Films with (110) faces: electron affinity and minimum direct gap

For 7 films with (110) faces, electron affinity and minimum direct gap were calculated with r2SCAN using the unnamed plane-wave code. The results are given below.

| crystal | crystal structure | film | electron affinity (eV) | minimum direct gap (eV) |
|---|---|---|---|---|
| SiO2(110) | rutile | 14.8 Å | 3.5 | 4.780 |
| Cs4TlCl5(110) | I4 | 15.1 Å | 0.6 | 4.588 |
| TiO2(110) | C2/m | 10.6 Å | 4.4 | 3.240 |
| SrCaTe2(110) | P4/mmm | 16.2 Å | 2.6 | 2.175 |
| CuI(110) | zinc blende | 8.4 Å | 2.7 | 2.133 |
| HgTe(110) | zinc blende | 9.2 Å | 4.2 | 0.977 |
| NbN(110) | I4_1md | 17.5 Å | 2.5 | 0.397 |

The values of minimum direct gap and electron affinity in the table are not related in a clear way. Electron affinity ranges from 0.6 eV for Cs4TlCl5(110) to 4.4 eV for TiO2(110).